The table lists the ionisation energy, minimum direct gap and electron affinity of 8 films that contain tin, calculated with LAK in VASP 6.6.1. The structures used here are those obtained by relaxation with r2SCAN.

```
crystal        crystal structure              film  ionisation energy (eV)  minimum direct gap (eV)  electron affinity (eV)
SnO2(001)                   Pbcn            13.1 Å                     7.6                    1.176                    6.40
SnPbTeSe(100)             P4/nmm             4.4 Å                     4.7                    1.393                    3.41
Ge2SnO6(001)                C2/c             5.3 Å                     7.3                    1.962                    5.45
SnPbTe2(110)              P4/mmm            12.7 Å                     4.1                    0.735                    3.35
PtSnSe(001)                P2_13             6.4 Å                     5.4                    1.077                    4.46
SnSiO4(100)              P-42_1m             9.1 Å                     7.8                    2.820                    4.94
SnSe(001)              rock salt             6.0 Å                     4.3                    1.415                    2.88
Si3Sn(11-20)                P3m1  10.0 Å, H-capped                     4.8                    2.048                    3.13
```

The largest electron affinity in the table belongs to SnO2(001) (6.40 eV), the smallest to SnSe(001) (2.88 eV). Where the ionisation energy is higher, the electron affinity is mostly larger too. Compare SnSiO4(100) and SnO2(001). The ionisation energy is higher for SnSiO4(100) (7.8 eV) than for SnO2(001) (7.6 eV), while the electron affinity is smaller for SnSiO4(100) (4.94 eV) than for SnO2(001) (6.40 eV).